This table collects the effective hole mass, effective electron mass, volume per atom and density of 13 crystals of space group Cm that contain phosphorus. Each value was calculated in VASP 6.6.1 with PBEsol.

```
crystal         hole mass (mₑ)  electron mass (mₑ)  volume per atom (Å³)  density (g/cm³)
Ga5SbAs3P                  0.1                0.03                23.203              5.2
AlGa3In2As5P               0.1                0.04                23.957              5.0
GaIn4AsP4                  0.1                0.04                24.761              4.9
AlGa2InSb2AsP              0.1                0.04                26.229              5.0
Ga3In3AsP5                 0.1                0.06                23.131              4.7
GaInP2                     0.2                0.08                22.567              4.5
Al3In3Sb2As2P2             0.2                0.09                26.227              4.6
Al3Ga2InAs3P3              0.2                0.11                22.307              4.1
Ga2InP3                    0.2                0.18                21.759              4.4
YAl2Ga2InP6                0.8                0.22                22.599              3.6
Al2GaInP4                  0.3                0.33                21.502              3.5
ScAl2B5P8                  0.4                0.34                14.586              2.9
YAl3PN3                    0.4                0.34                13.972              3.6
```

The effective electron mass and the density tend to move in opposite directions: where the effective electron mass is larger, the density is mostly lower. The comparison of YAl3PN3 with Al2GaInP4 departs from the trend: the effective electron mass is 0.34 mₑ for YAl3PN3 and 0.33 mₑ for Al2GaInP4, but the density is 3.6 g/cm³ and 3.5 g/cm³, so YAl3PN3 has the higher value. Of the crystals in the table, 7 contain arsenic. Their mean density is 4.8 g/cm³, against 3.8 g/cm³ for the others.